# On the surface energy, density of states near the Fermi level and work function of films with (11-20) faces

The following table holds the surface energy, density of states near the Fermi level and work function of 11 films with (11-20) faces. Each value was obtained from a PBE calculation in GPAW.

```json
[
  {"crystal": "Hg(11-20)", "crystal structure": "P6/mmm", "film": "14.0 Å", "surface energy (J/m²)": 0.120, "DOS within 0.2 eV of the Fermi level (states/eV per atom)": 0.195, "work function (eV)": 4.123},
  {"crystal": "TiCu(11-20)", "crystal structure": "WC type", "film": "8.1 Å", "surface energy (J/m²)": 1.505, "DOS within 0.2 eV of the Fermi level (states/eV per atom)": 1.228, "work function (eV)": 3.188},
  {"crystal": "IrRu(11-20)", "crystal structure": "R-3m", "film": "5.4 Å", "surface energy (J/m²)": 2.913, "DOS within 0.2 eV of the Fermi level (states/eV per atom)": 1.276, "work function (eV)": 4.813},
  {"crystal": "FeNi(11-20)", "crystal structure": "R-3m", "film": "3.8 Å", "surface energy (J/m²)": 2.192, "DOS within 0.2 eV of the Fermi level (states/eV per atom)": 1.103, "work function (eV)": 4.238},
  {"crystal": "BaSi2(11-20)", "crystal structure": "CdI2 type", "film": "12.2 Å", "surface energy (J/m²)": 0.421, "DOS within 0.2 eV of the Fermi level (states/eV per atom)": 0.310, "work function (eV)": 2.988},
  {"crystal": "Nb2CN(11-20)", "crystal structure": "P3m1", "film": "6.6 Å", "surface energy (J/m²)": 1.440, "DOS within 0.2 eV of the Fermi level (states/eV per atom)": 0.567, "work function (eV)": 3.744},
  {"crystal": "AlInSbAs(11-20)", "crystal structure": "R3m", "film": "7.9 Å", "surface energy (J/m²)": 0.242, "DOS within 0.2 eV of the Fermi level (states/eV per atom)": 0.268, "work function (eV)": 3.865},
  {"crystal": "Ti2NCl(11-20)", "crystal structure": "P-6m2", "film": "7.5 Å", "surface energy (J/m²)": 0.905, "DOS within 0.2 eV of the Fermi level (states/eV per atom)": 0.804, "work function (eV)": 3.313},
  {"crystal": "InHg(11-20)", "crystal structure": "R-3m", "film": "5.6 Å", "surface energy (J/m²)": 0.295, "DOS within 0.2 eV of the Fermi level (states/eV per atom)": 0.524, "work function (eV)": 4.083},
  {"crystal": "Mo2C(11-20)", "crystal structure": "P-3m1", "film": "6.1 Å", "surface energy (J/m²)": 3.006, "DOS within 0.2 eV of the Fermi level (states/eV per atom)": 0.920, "work function (eV)": 4.067},
  {"crystal": "PdTe(11-20)", "crystal structure": "NiAs type", "film": "10.5 Å", "surface energy (J/m²)": 0.474, "DOS within 0.2 eV of the Fermi level (states/eV per atom)": 0.572, "work function (eV)": 4.665}
]
```

The density of states near the Fermi level ranges from 0.195 states/eV per atom for Hg(11-20) to 1.276 states/eV per atom for IrRu(11-20). The surface energy broadly follows the density of states near the Fermi level. One exception is TiCu(11-20). Its density of states near the Fermi level of 1.228 states/eV per atom exceeds the 0.920 states/eV per atom of Mo2C(11-20), but its surface energy (1.505 J/m²) is lower than that of Mo2C(11-20) (3.006 J/m²).